The table below lists the Poisson's ratio and volume per atom of 9 crystals that contain silicon, all calculated with PET-OMat-S in UPET 0.3.1.

| crystal | structure | Poisson's ratio | volume per atom (Å³) |
|---|---|---|---|
| Sr4AlGa3Si4H4 | P3m1 | 0.175 | 19.0 |
| Pt3IrSi4 | Cm | 0.312 | 15.1 |
| MoSiC2 | P6_3mc | 0.343 | 11.6 |
| CoIrSi2 | Pmc2_1 | 0.285 | 13.0 |
| V4Co4Si3Sn | P-43m | 0.288 | 14.0 |
| HfNi2PtSi4 | Pm | 0.372 | 14.7 |
| HfV2WSi4 | Pm | 0.279 | 14.6 |
| V2Pd2Si3Ge | Pm | 0.291 | 14.9 |
| SiC | rock salt | 0.148 | 8.4 |

There is no obvious trend linking Poisson's ratio to volume per atom among these crystals. Across the table, Poisson's ratios run from 0.148 for SiC to 0.372 for HfNi2PtSi4.